# Memo on volume per atom and formation energy of crystals of space group C2/m

The volume per atom and formation energy of 11 crystals of space group C2/m are tabulated below. I obtained them from calculations with PBEsol, carried out in VASP 6.6.1. Mean atomic masses are taken from the formulas, not from the calculations.

| crystal | mean atomic mass (u) | volume per atom (Å³) | formation energy (eV/atom) |
|---|---|---|---|
| Ti5Cr2N7 | 31.53 | 9.0 | -1.554 |
| Hf2Ti3NbN6 | 56.46 | 10.3 | -1.829 |
| Ta2Ru2CN3 | 77.26 | 10.3 | -0.231 |
| La4C2N5 | 59.06 | 14.1 | -1.167 |
| Ag2Pd | 107.39 | 15.8 | -0.049 |
| AgAu4 | 179.15 | 16.9 | -0.030 |
| Zr6P5C | 59.52 | 17.2 | -1.323 |
| SrCaCd4P4 | 70.12 | 22.5 | -0.591 |
| TaSbO | 106.24 | 22.7 | -0.936 |
| TiPtSn2Se8 | 92.68 | 24.4 | -0.505 |
| Cs2KLa3S6 | 76.17 | 30.7 | -1.900 |

Crystals with a higher mean atomic mass tend to have a higher formation energy as well, though not in every case. I find that Cs2KLa3S6 and La4C2N5 break the tendency. Cs2KLa3S6 has the higher mean atomic mass (76.17 u to 59.06 u), while its formation energy, -1.900 eV/atom, is lower than that of La4C2N5, -1.167 eV/atom. I find the highest formation energy for AgAu4, -0.030 eV/atom, and the lowest formation energy for Cs2KLa3S6, -1.900 eV/atom. I compared Ta2Ru2CN3 and Cs2KLa3S6: the mean atomic mass is 77.26 u for Ta2Ru2CN3 and 76.17 u for Cs2KLa3S6, nearly equal, while the formation energy is -0.231 eV/atom for Ta2Ru2CN3 and -1.900 eV/atom for Cs2KLa3S6.